# Phosphorus-doped crystals: computed distance to the site's neighbours and change in volume per atom

The table lists distance to the site's neighbours and change in volume per atom for 10 phosphorus-doped crystals, calculated at the r2SCAN level with the unnamed plane-wave code.

| crystal | crystal structure | defect | mean distance to neighbours (Å) | change in volume (%) |
|---|---|---|---|---|
| In2SbAs | I-42d | P-doped, cell of 32 atoms | 2.5921 | −0.73 |
| ZnGeO3 | R3c | P-doped, cell of 40 atoms | 2.1939 | 4.49 |
| HfTi4N5 | R-3m | P-doped, cell of 40 atoms | 2.3177 | 3.03 |
| Si15Ge | Cm | P-doped, cell of 48 atoms | 2.3850 | −0.36 |
| ZnCd6Se3S4 | R3m | P-doped, cell of 42 atoms | 2.5022 | 0.02 |
| Si10GeC | Cm | P-doped, cell of 36 atoms | 2.3626 | −0.56 |
| TiS | NiAs type | P-doped, cell of 36 atoms | 2.4704 | 0.33 |
| Ba3ZnN2O | P4/mmm | P-doped, cell of 28 atoms | 2.1108 | 4.17 |
| CdHClO | P6_3mc | P-doped, cell of 32 atoms | 1.3964 | 6.25 |
| ScGa5N6 | R3 | P-doped, cell of 24 atoms | 2.2532 | 5.52 |

The distance to the site's neighbours of P-doped In2SbAs, 2.5921 Å, is the largest distance to the site's neighbours listed, while that of P-doped CdHClO, 1.3964 Å, is the smallest distance to the site's neighbours. Crystals with a larger change in volume per atom mostly have a smaller distance to the site's neighbours, though not without exception.

The tendency does not hold for P-doped ZnCd6Se3S4 and P-doped Si10GeC. With a larger change in volume per atom (0.02 % against −0.56 %), P-doped ZnCd6Se3S4 still has a larger distance to the site's neighbours (2.5022 Å against 2.3626 Å). The mean distance to the site's neighbours is 1.9004 Å for the 3 crystals that contain oxygen and 2.4119 Å for all others.